## Crystals of space group I4/mcm: calculated minimum direct gaps

We compute the minimum direct gaps of 8 crystals of space group I4/mcm with LDA (VWN), using FLEUR MaX-R8.1, and collect the results in the table below. Before computing these values, we optimize the structures with r2SCAN. We obtain the mean atomic mass from the chemical formula, not from the calculations.

<table>
<tr><th>crystal</th><th>mean atomic mass (u)</th><th>minimum direct gap (eV)</th></tr>
<tr><td>CsInS2</td><td>78</td><td>1.97</td></tr>
<tr><td>InTlTe2</td><td>144</td><td>0.63</td></tr>
<tr><td>KInS2</td><td>55</td><td>2.02</td></tr>
<tr><td>RbInS2</td><td>66</td><td>1.99</td></tr>
<tr><td>InAgI2</td><td>119</td><td>0.73</td></tr>
<tr><td>InTlSe2</td><td>119</td><td>0.53</td></tr>
<tr><td>InTlS2</td><td>96</td><td>0.73</td></tr>
<tr><td>LiInSe2</td><td>70</td><td>1.16</td></tr>
</table>

With 2.02 eV, KInS2 reaches the largest minimum direct gap of the set. InTlSe2 marks the other end with 0.53 eV. The minimum direct gap and the mean atomic mass run in opposite directions: where the minimum direct gap is larger, the mean atomic mass is usually lower. CsInS2 and LiInSe2 illustrate a departure: the minimum direct gap is 1.97 eV for CsInS2 and 1.16 eV for LiInSe2, but the mean atomic mass of CsInS2 (78 u) is higher than that of LiInSe2 (70 u).